I ran r2SCAN calculations in GPAW 26.7.0 for 9 sheets that contain tungsten, and the table below gives the band gap, effective hole mass and effective electron mass that came out of them.

| crystal | band gap (eV) | hole mass (mₑ) | electron mass (mₑ) |
|---|---|---|---|
| WMo3Se2S6 | 1.6 | 2.9 | 0.43 |
| WMo3Se6S2 | 1.6 | 0.6 | 0.46 |
| W2TeSe3 | 1.5 | 0.4 | 0.36 |
| W2MoTe4Se2 | 1.2 | 0.5 | 0.42 |
| W3MoSe6S2 | 1.6 | 0.5 | 0.38 |
| WMoTe2Se2 | 1.4 | 0.6 | 0.46 |
| W2Mo2Te4SeS3 | 1.2 | 5.0 | 0.53 |
| W2TeS3 | 1.6 | 2.6 | 0.39 |
| W2MoTe2Se2S2 | 1.5 | 0.5 | 0.40 |

Of all the crystals in the table, W2Mo2Te4SeS3 has the largest effective hole mass, at 5.0 mₑ, while W2TeSe3 has the smallest, at 0.4 mₑ. The effective hole mass and the effective electron mass broadly go together here, so that a larger effective hole mass usually comes with a larger effective electron mass.

Not every pair fits, though. W2TeS3 has an effective hole mass of 2.6 mₑ and W2MoTe4Se2 one of 0.5 mₑ, so W2TeS3 is the one with the larger effective hole mass, and still its effective electron mass of 0.39 mₑ is smaller than the 0.42 mₑ of W2MoTe4Se2. If you separate out the 6 crystals that contain sulfur, their mean effective hole mass is 2.0 mₑ, against 0.5 mₑ for the remaining ones.